The table below lists the surface energy, density of states near the Fermi level, maximum atomic spin moment and maximum atomic orbital moment of 7 films with (110) faces, all of which were calculated with PBEsol+SOC in VASP. All calculations were done on structures that had previously been relaxed with PBEsol.

```
crystal	crystal structure	film	surface energy (J/m²)	DOS within 0.2 eV of the Fermi level (states/eV per atom)	max. spin moment of an atom (μB)	max. orbital moment of an atom (μB)
Al2GaCo3(110)	P4/mmm	4.0 Å	2.299	1.47	0.71	0.098
CoNi(110)	P4/mmm	5.1 Å	2.837	1.58	1.89	0.140
Mn2PdPt(110)	Pmmm	4.4 Å	1.592	0.46	3.94	0.062
FeNi(110)	P4/mmm	7.0 Å	2.755	1.03	2.89	0.073
MnAlCo2(110)	Heusler	6.0 Å	2.699	1.01	3.08	0.037
Fe(110)	bcc	5.9 Å	2.934	1.18	2.53	0.052
Mn2GaCo(110)	F-43m	4.0 Å	2.419	0.66	3.72	0.061
```

Of all the crystals in the table, Mn2PdPt(110) has the largest maximum atomic spin moment at 3.94 μB, while Al2GaCo3(110) has the smallest maximum atomic spin moment at 0.71 μB. There is a tendency in the table for a larger maximum atomic spin moment to go together with a lower density of states near the Fermi level, even if not every crystal fits it. CoNi(110) does not follow this trend, however: its maximum atomic spin moment is larger than that of Al2GaCo3(110) (1.89 μB against 0.71 μB), yet its density of states near the Fermi level, 1.58 states/eV per atom, is higher than the 1.47 states/eV per atom of Al2GaCo3(110). Among the 3 crystals that contain manganese, the maximum atomic spin moment averages 3.58 μB, whereas the other crystals average 2.00 μB.